**Band gaps for crystals of space group P2/m that contain oxygen**

For 9 crystals of space group P2/m that contain oxygen, the table lists band gaps as calculated at the r2SCAN level in VASP. The geometries come from a prior relaxation with PBE. Note on the table: the mean atomic mass is taken from the formula and is not a calculated quantity.

| crystal | mean atomic mass (u) | band gap (eV) |
|---|---|---|
| Ta3IrO8 | 72 | 0.0 |
| Ta2NbWO8 | 64 | 0.0 |
| HfGeSn2O8 | 51 | 1.9 |
| TaNbO5 | 51 | 2.9 |
| BaSrSb4O12 | 50 | 3.3 |
| SiSn3O8 | 43 | 1.7 |
| HfSi2GeO8 | 36 | 2.5 |
| ZrTi3O8 | 30 | 2.3 |
| Si3GeO8 | 24 | 4.3 |

On the whole, the band gap falls as the mean atomic mass rises, though not for every pair. BaSrSb4O12 goes against this. Its mean atomic mass is higher than that of ZrTi3O8 (50 u against 30 u), yet its band gap is larger (3.3 eV against 2.3 eV).